# Formation energy, minimum optical phonon frequency and density in crystals of three elements

The values in the following table are the formation energy, minimum optical phonon frequency and density of 6 crystals of three elements. I obtained them from r2SCAN calculations carried out in VASP. Unlike the other columns, the mean atomic mass comes from the formula and not from any calculation.

| crystal | formation energy (eV/atom) | min. optical phonon at Γ (cm⁻¹) | density (g/cm³) | mean atomic mass (u) |
|---|---|---|---|---|
| Au3AsS3 (R3m) | 0.2638 | -80.8 | 8.21 | 108.86 |
| TlSiP (R3m) | 0.1590 | 31.2 | 5.92 | 87.81 |
| Al2TeS (P4/mmm) | -0.2685 | -211.5 | 4.13 | 53.41 |
| MgAgP (P4/nmm) | -0.3327 | 51.2 | 5.13 | 54.38 |
| NiRuSi4 (P4/mmm) | -0.3489 | 131.7 | 5.43 | 45.35 |
| BaPd2As2 (P4/mmm) | -0.8629 | 74.9 | 7.46 | 100.00 |

The highest minimum optical phonon frequency in the table belongs to NiRuSi4 (131.7 cm⁻¹), the lowest to Al2TeS (-211.5 cm⁻¹). A higher minimum optical phonon frequency mostly goes with a lower formation energy in this table. Compare Au3AsS3 and Al2TeS. Although the minimum optical phonon frequency of Au3AsS3 (-80.8 cm⁻¹) is higher than that of Al2TeS (-211.5 cm⁻¹), the formation energy of Au3AsS3 (0.2638 eV/atom) is higher than that of Al2TeS (-0.2685 eV/atom).

The phonon frequencies below follow the usual convention: an imaginary frequency is printed as a negative number. A single negative value is enough to show that this form of the structure is not stable.